For 10 films with (010) faces, the table gives the surface energy and mean nearest-neighbour distance as calculated with PET-MAD-S 1.6+D3(BJ) in UPET.

```
crystal          crystal structure    film  surface energy (J/m²)  mean nearest-neighbour distance (Å)
ZrHfO4(010)                 P2_1/m   5.2 Å                   2.15                                 2.01
ZrHfSe4(010)                P2_1/m   5.9 Å                   1.17                                 2.62
AlGa3P2N2(010)                  Cm   3.5 Å                   0.81                                 1.95
SrF2(010)                     Pnma   3.8 Å                   0.65                                 2.37
Zn3TeSeS(010)                   Cm   8.2 Å                   0.54                                 2.36
Cd5Se2S3(010)                   Cm   8.4 Å                   0.52                                 2.51
NaBiS2(010)                   Fdd2   8.7 Å                   0.45                                 2.65
ZnCd2Te3(010)                 Imm2  20.2 Å                   0.41                                 2.69
Cd2HgTe2S(010)                Imm2   6.7 Å                   0.39                                 2.65
Cd2HgTe2Se(010)               Imm2   4.6 Å                   0.32                                 2.69
```

A larger mean nearest-neighbour distance largely goes together with a lower surface energy, though not for every pair of crystals. ZrHfSe4(010) departs from this trend: its mean nearest-neighbour distance is larger than that of Zn3TeSeS(010) (2.62 Å against 2.36 Å), yet its surface energy is higher (1.17 J/m² against 0.54 J/m²).

The 4 crystals that contain cadmium have a mean surface energy of 0.41 J/m², and the others one of 0.96 J/m². The surface energy ranges from 0.32 J/m² for Cd2HgTe2Se(010) to 2.15 J/m² for ZrHfO4(010).